### Volume per atom, formation energy and band gap in crystals of space group P4/nmm that contain oxygen

The volume per atom, formation energy and band gap of 7 crystals of space group P4/nmm that contain oxygen were calculated with r2SCAN+D3(BJ) in the unnamed plane-wave code and are tabulated below. Mean atomic masses derive from the formulas, not from the calculations.

```
crystal    volume per atom (Å³)  mean atomic mass (u)  formation energy (eV/atom)  band gap (eV)
BiBrO                      21.0                 101.6                     -1.3681          2.564
LaBiS2O                    22.7                  85.6                     -2.0298          1.117
ZnHgSn2O4                  15.1                  70.9                     -1.0224          0.000
ZnCdSn2O4                  15.2                  59.9                     -1.2216          1.114
ZnCuSn2O4                  14.3                  53.8                     -1.1284          0.000
CaGaO                      15.8                  41.9                     -1.9275          0.000
LiHO                        8.3                   8.0                     -1.6730          5.039
```

In most cases the volume per atom is larger where the mean atomic mass is higher. ZnHgSn2O4 departs from this: its mean atomic mass is higher than that of CaGaO (70.9 u against 41.9 u), yet its volume per atom is smaller (15.1 Å³ against 15.8 Å³). The volume per atom ranges from 8.3 Å³ for LiHO to 22.7 Å³ for LaBiS2O.

Some of these crystals exist only on paper, and calculations of this kind cannot show whether all of them can be made.